For 20 crystals of four elements, the table gives the elastic constant C13 and elastic constant C33 as we calculate them with PET-OMAD-S, using UPET 0.3.1.

```
crystal	structure	C13 (GPa)	C33 (GPa)
SrAlSnH	P3m1	23.55	45
Ge2Sn2TeSe3	P4/mmm	6.76	124
CaZn2BiAs	P3m1	30.97	73
GaIn2As2N	P3m1	46.71	145
Ga3In4BSb8	P3m1	26.86	99
Zn4GaCdOs2	R-3m	96.34	270
Al2Ga3AsN4	R3m	38.49	124
GaInBN3	P3m1	124.73	447
Al6Sb2P3N	P3m1	49.19	156
Nb6WC2O5	P3m1	40.79	77
AlCu2IN2	I-4m2	89.45	146
AlBiAsP	P3m1	33.68	68
Cs2ScCuCl6	P-3m1	7.22	49
Be2Pb2AsP3	R3m	36.98	133
HfW5CN5	P3m1	190.28	387
Cd2HgTeS2	P3m1	37.24	83
HfNbCN	P4/mmm	103.56	628
AlIn5As3P3	P3m1	34.65	114
SiGe3Sn2N8	R-3m	56.98	513
Si5Ge4Sn3C4	P3m1	64.25	214
```

HfW5CN5 has the highest elastic constant C13 in the table, 190.28 GPa, and Ge2Sn2TeSe3 has the lowest elastic constant C13, 6.76 GPa. Crystals with a higher elastic constant C33 mostly have a higher elastic constant C13 as well. Ge2Sn2TeSe3 and AlBiAsP go against this tendency: Ge2Sn2TeSe3 has the higher elastic constant C33 (124 GPa against 68 GPa), yet its elastic constant C13 is lower, 6.76 GPa against 33.68 GPa. We split the table into the 4 crystals that contain carbon and the others. The mean elastic constant C13 is 99.72 GPa for the first group and 46.24 GPa for the second.